### Crystals that contain carbon: volumes per atom

For 13 crystals that contain carbon, we calculated the volumes per atom with PBEsol in GPAW 26.7.0, and the results are listed in the table. Do not confuse the mean atomic mass with the calculated values. It is taken from the formula.

```
crystal,structure,volume per atom (Å³),mean atomic mass (u)
Ge3Sn4C,P-43m,24.885,88.09
ZrTa2C3,Immm,11.459,81.53
Ni3PbC,Pm-3m,11.833,79.06
Ta3Si3C5,Cm,10.515,62.47
TaSiC2,P6_3mc,12.207,58.26
TiSnC2,R-3m,11.565,47.65
SiGe5SnC5,Pm,13.957,47.50
Nb5SiC6,P31m,12.406,47.06
Fe2C,Pnnm,9.230,41.23
VMnC,I-4m2,9.967,39.30
Cr2AlC,P6_3/mmc,10.826,35.75
Na2PdC2,P-3m1,17.832,35.28
Si5C3,Cm,12.547,22.06
```

The volume per atom runs from 9.230 Å³ for Fe2C up to 24.885 Å³ for Ge3Sn4C. If you look for a link between volume per atom and mean atomic mass in these data, you will not find a clear one. The volume per atom hardly differs between ZrTa2C3 (11.459 Å³) and TiSnC2 (11.565 Å³). The mean atomic mass, on the other hand, does: 81.53 u against 47.65 u.